### Calculated mean nearest-neighbour distance and band gap of sheets that contain selenium

The table lists the mean nearest-neighbour distance and band gap of 8 sheets that contain selenium. All values were calculated with PBE+D3(BJ) in VASP.

| crystal | form | mean nearest-neighbour distance (Å) | band gap (eV) |
|---|---|---|---|
| TiTeSe | 2 layers | 2.610 | 0.000 |
| NbSe2 | 3 layers | 2.597 | 0.000 |
| GeSe2 | 4 layers | 2.573 | 0.000 |
| GaInSe3 | 2 layers | 2.509 | 0.000 |
| TiSnSe2S2 | 2 layers | 2.505 | 0.000 |
| MoSeS | parallel, Se over S | 2.446 | 1.026 |
| Fe2TeSe | single layer | 2.433 | 0.000 |
| Ga2SeS | turned 180°, S over Ga | 2.409 | 1.746 |

Of all entries, TiTeSe has the largest mean nearest-neighbour distance (2.610 Å) and Ga2SeS the smallest mean nearest-neighbour distance (2.409 Å). Crystals with a larger mean nearest-neighbour distance tend to have a smaller band gap. Compare MoSeS and Fe2TeSe. The mean nearest-neighbour distance is 2.446 Å for MoSeS and 2.433 Å for Fe2TeSe, so MoSeS has the larger mean nearest-neighbour distance. Still, its band gap of 1.026 eV is larger than the 0.000 eV of Fe2TeSe.